**Comparing crystals with the fluorite structure by Fermi velocity and density of states near the Fermi level**

Here the calculated Fermi velocity and density of states near the Fermi level are shown for 8 crystals with the fluorite structure. The values come from WC calculations carried out in Elk 10.4.9. The calculations start from structures that were relaxed earlier with PBE. The mean atomic mass follows from the formula of each crystal, so it is known before any calculation is run.

\begin{tabular}{lrrr}
\hline
crystal & mean Fermi velocity (×10⁵ m/s) & DOS within 0.2 eV of the Fermi level (states/eV per atom) & mean atomic mass (u) \\
\hline
CoSi2 & 7.39 & 0.35 & 38.37 \\
NbH2 & 5.34 & 0.34 & 31.64 \\
WSi2 & 4.59 & 0.82 & 80.00 \\
NiSi2 & 6.85 & 0.30 & 38.29 \\
TiSi2 & 3.53 & 1.14 & 34.68 \\
TiH2 & 1.90 & 0.58 & 16.63 \\
HfH2 & 2.81 & 0.42 & 60.17 \\
HfSe2 & 5.38 & 0.30 & 112.14 \\
\hline
\end{tabular}

In this table, a higher Fermi velocity mostly goes along with a lower density of states near the Fermi level. One exception is CoSi2 compared with HfSe2: its Fermi velocity is higher, 7.39 ×10⁵ m/s against 5.38 ×10⁵ m/s, but its density of states near the Fermi level of 0.35 states/eV per atom is higher than the 0.30 states/eV per atom of HfSe2. A further exception concerns WSi2 and HfH2. WSi2 has the higher Fermi velocity of the two (4.59 ×10⁵ m/s against 2.81 ×10⁵ m/s), yet its density of states near the Fermi level of 0.82 states/eV per atom is higher than the 0.42 states/eV per atom of HfH2. The two ends of the Fermi velocity column are CoSi2, whose value of 7.39 ×10⁵ m/s is the highest, and TiH2, whose value of 1.90 ×10⁵ m/s is the lowest.